### Computed Poisson's ratio, isotopically pure lattice thermal conductivity at 300 K and estimated Vickers hardness for crystals that contain aluminium

We calculated the Poisson's ratio, isotopically pure lattice thermal conductivity at 300 K and estimated Vickers hardness of 6 crystals that contain aluminium with PET-MAD-S 1.6, using UPET 0.3.1, and list them in the following table.

```
crystal	Poisson's ratio	lattice thermal conductivity at 300 K, single isotopes (W/(m K))	estimated Vickers hardness (GPa)
Al3GaInSb5 (R3m)	0.2787	17.55	3.8
Al4Sb3As (Amm2)	0.2722	31.91	4.4
Al3GaInN5 (R3m)	0.2650	84.18	15.3
Al3Ga3Sb5As (P3m1)	0.2580	25.77	4.7
Al2GaAs2P (I-4m2)	0.2484	36.04	6.3
AlInBP3 (Cm)	0.2442	26.48	8.5
```

The Poisson's ratio is usually lower where the estimated Vickers hardness is higher. Exceptions exist. One is Al3GaInN5, whose estimated Vickers hardness of 15.3 GPa is higher than the 6.3 GPa of Al2GaAs2P, while its Poisson's ratio of 0.2650 is higher than the 0.2484 of Al2GaAs2P. Of all entries, Al3GaInSb5 has the highest Poisson's ratio, at 0.2787, and AlInBP3 the lowest Poisson's ratio, at 0.2442.